Calculations with PBEsol in CP2K give the volume per atom and density of the 8 crystals of space group F-43m listed in the table below. Unlike the other columns, the mean atomic mass is not calculated but follows from the formula alone. It should be kept in mind that such calculations say nothing about whether each of these crystals can actually be made. Some of them exist only on paper.

| crystal | volume per atom (Å³) | density (g/cm³) | mean atomic mass (u) |
|---|---|---|---|
| BaSrVGaO6 | 11.98 | 6.123 | 44.16 |
| BaSrTiSnO6 | 13.31 | 6.082 | 48.75 |
| Na4WMoO8 | 13.58 | 4.364 | 35.70 |
| KBaNbSnO6 | 13.78 | 5.831 | 48.40 |
| TaAlCuAg | 15.40 | 10.225 | 94.84 |
| TaAlAgIr | 15.73 | 13.408 | 127.01 |
| TiNbMo2 | 15.95 | 8.659 | 83.17 |
| ZrHfV4 | 16.00 | 8.191 | 78.91 |

The volume per atom spans a range from 11.98 Å³ for BaSrVGaO6 up to 16.00 Å³ for ZrHfV4. As a broad tendency, the crystals with the higher mean atomic mass are also those with the larger volume per atom, but the tendency admits exceptions.

Exceptions exist, and TaAlCuAg and ZrHfV4 provide one. Although TaAlCuAg has the higher mean atomic mass of the two, 94.84 u against 78.91 u, its volume per atom of 15.40 Å³ is smaller than that of ZrHfV4, 16.00 Å³. Averaged over the 4 crystals that contain oxygen, the volume per atom comes to 13.16 Å³, compared with 15.77 Å³ for the rest.